Table: maximum zone-centre phonon frequency without LO shift, longitudinal speed of sound and mean nearest-neighbour distance of crystals of three elements

We look at 11 crystals of three elements. Their maximum zone-centre phonon frequency without LO shift, longitudinal speed of sound and mean nearest-neighbour distance were calculated with PET-MAD-S 1.6. The code was UPET 0.3.1. Unlike the other columns, the mean atomic mass is not computed. The formula gives it.

| crystal | max. phonon at Γ, no LO shift (cm⁻¹) | longitudinal speed of sound (km/s) | mean nearest-neighbour distance (Å) | mean atomic mass (u) |
|---|---|---|---|---|
| Ag2AuPd (Pmm2) | 173 | 3.56 | 2.832 | 129.78 |
| Sn4Se5S3 (Cm) | 304 | 3.78 | 2.644 | 80.49 |
| W2Si3Ge (Amm2) | 416 | 6.24 | 2.604 | 87.43 |
| Ga5SbAs6 (P31m) | 253 | 3.74 | 2.489 | 76.66 |
| AgSbS (Pnma) | 337 | 3.18 | 2.467 | 87.23 |
| Si7Ge4Sn (Cm) | 480 | 5.99 | 2.390 | 50.49 |
| Zn4TeS3 (Cm) | 307 | 4.78 | 2.378 | 60.66 |
| Zn4HgS5 (I-4m2) | 318 | 4.66 | 2.360 | 62.24 |
| Hf3Nb2C5 (I4/mmm) | 631 | 6.64 | 2.260 | 78.13 |
| WGeO4 (Cmmm) | 790 | 7.23 | 1.905 | 53.41 |
| Hf3Ge3N8 (C2) | 862 | 5.23 | 1.884 | 61.82 |

The longitudinal speed of sound ranges from 3.18 km/s for AgSbS to 7.23 km/s for WGeO4. Sort the crystals by maximum zone-centre phonon frequency without LO shift. The longitudinal speed of sound then mostly rises along the list. So a higher maximum zone-centre phonon frequency without LO shift tends to go with a higher longitudinal speed of sound. AgSbS and Sn4Se5S3 are one exception. The maximum zone-centre phonon frequency without LO shift of AgSbS is higher (337 cm⁻¹ against 304 cm⁻¹). But its longitudinal speed of sound is lower (3.18 km/s against 3.78 km/s). Hf3Ge3N8 and W2Si3Ge are another exception. The maximum zone-centre phonon frequency without LO shift of Hf3Ge3N8 is higher, 862 cm⁻¹ against 416 cm⁻¹. Yet its longitudinal speed of sound is lower: 5.23 km/s against 6.24 km/s. Split the table in two. The 4 crystals that contain germanium have a mean longitudinal speed of sound of 6.17 km/s. The rest have a mean of 4.33 km/s.